## Mean nearest-neighbour distance and minimum direct gap of crystals that contain potassium

Listed below are the mean nearest-neighbour distance and minimum direct gap of 10 crystals that contain potassium. The values were calculated with CP2K 2026.2 at the optB88-vdW level.

| crystal | structure | mean nearest-neighbour distance (Å) | minimum direct gap (eV) |
|---|---|---|---|
| K3Sb | P6_3/mmc | 3.52 | 0.442 |
| KInBrCl | Amm2 | 3.09 | 2.183 |
| KBiS2 | R-3m | 2.97 | 1.716 |
| KSe | P-62m | 2.90 | 1.066 |
| K2PdSe2 | Immm | 2.86 | 1.216 |
| KLiSn4Cl10 | I422 | 2.78 | 2.992 |
| KAuF4 | I4/mcm | 2.08 | 2.276 |
| K3NaTe2O8 | P-3m1 | 2.07 | 2.343 |
| K2PtH4 | I4/mmm | 1.99 | 2.620 |
| K3NaS2O8 | P-3m1 | 1.81 | 5.614 |

The upper end of the minimum direct gap range is occupied by K3NaS2O8 (5.614 eV) and the lower end by K3Sb (0.442 eV). A broad inverse correlation between minimum direct gap and mean nearest-neighbour distance is observed, with a larger minimum direct gap mostly going together with a smaller mean nearest-neighbour distance. One counterexample is found in KInBrCl, whose minimum direct gap is larger than that of KSe (2.183 eV against 1.066 eV) while its mean nearest-neighbour distance is larger (3.09 Å against 2.90 Å). KLiSn4Cl10 and K3NaTe2O8 do not follow the tendency either. With 2.992 eV against 2.343 eV, the minimum direct gap of KLiSn4Cl10 is larger, but its mean nearest-neighbour distance is larger (2.78 Å against 2.07 Å).